For 6 crystals that contain oxygen, the table shows the maximum zone-centre phonon frequency without LO shift, band gap and mean nearest-neighbour distance. These were obtained from PBEsol calculations in VASP 6.6.1.

```
crystal     structure  max. phonon at Γ, no LO shift (cm⁻¹)  band gap (eV)  mean nearest-neighbour distance (Å)
TaVO4           I-4m2                                639.33           0.00                                1.975
Al2NiO4        spinel                                737.86           0.00                                1.917
Ba2SiGeO6       Fm-3m                                679.01           0.27                                2.046
Ca2TiSiO6      P4/mmm                                839.39           1.75                                1.964
Mg6WSO12          R-3                                854.15           2.96                                1.861
SrZrSnPbO6      F-43m                                820.75           3.17                                2.215
```

The maximum zone-centre phonon frequency without LO shift and the band gap tend to rise together. Where the maximum zone-centre phonon frequency without LO shift is higher, the band gap is mostly larger too. Al2NiO4 does not fit the pattern when set beside Ba2SiGeO6. Its maximum zone-centre phonon frequency without LO shift is higher (737.86 cm⁻¹ against 679.01 cm⁻¹). Its band gap is smaller (0.00 eV against 0.27 eV). With PBEsol, band gaps usually come out smaller than in measurement.